Below, 18 point defects in crystals that contain tungsten with their density of states near the Fermi level and substitution energy, each value calculated at the PBEsol level in VASP.

```
crystal   crystal structure                      defect  DOS within 0.4 eV of the Fermi level (states/eV per atom)  substitution energy (eV)
RbKWCl6               F-43m  Mo-doped, cell of 36 atoms                                                      0.800                      -0.4
Ir3W               P6_3/mmc  Re-doped, cell of 24 atoms                                                      0.610                       0.9
W4MoN5                P-6m2   B-doped, cell of 40 atoms                                                      0.493                      -1.1
WMoN2                  Pmm2  Bi-doped, cell of 32 atoms                                                      0.464                       4.0
VWN2                   Pmm2  Nb-doped, cell of 32 atoms                                                      0.439                       0.3
ZrWCS                 P-6m2   O-doped, cell of 32 atoms                                                      0.393                      -1.3
WMo3N4                P-3m1   B-doped, cell of 32 atoms                                                      0.371                       0.1
Ti2WSi6                C222  Mg-doped, cell of 36 atoms                                                      0.317                       3.1
TiAl6W                 C2/m  In-doped, cell of 24 atoms                                                      0.315                       1.1
NbWSi3Ge                 Pm  Ga-doped, cell of 24 atoms                                                      0.284                       0.7
WB2                P6_3/mmc  Mo-doped, cell of 48 atoms                                                      0.276                      -0.4
Ta2W2CN3               P3m1   P-doped, cell of 32 atoms                                                      0.228                       1.6
WSi2                 I4/mmm  Gd-doped, cell of 27 atoms                                                      0.214                       2.4
WSiGe                  I4mm  Sn-doped, cell of 27 atoms                                                      0.201                       1.2
Hf4WC5                 R-3m  Ta-doped, cell of 30 atoms                                                      0.194                       0.7
W3MoSi8                P2/m  Mn-doped, cell of 24 atoms                                                      0.176                       0.4
WC                  WC type   P-doped, cell of 36 atoms                                                      0.137                       0.9
ReW2O9                 Cmmm  Nb-doped, cell of 24 atoms                                                      0.082                      -1.2
```

In this set, substitution energy does not follow density of states near the Fermi level in any clear way. The energies are for neutral defects, and atoms added or removed are exchanged with the pure elements.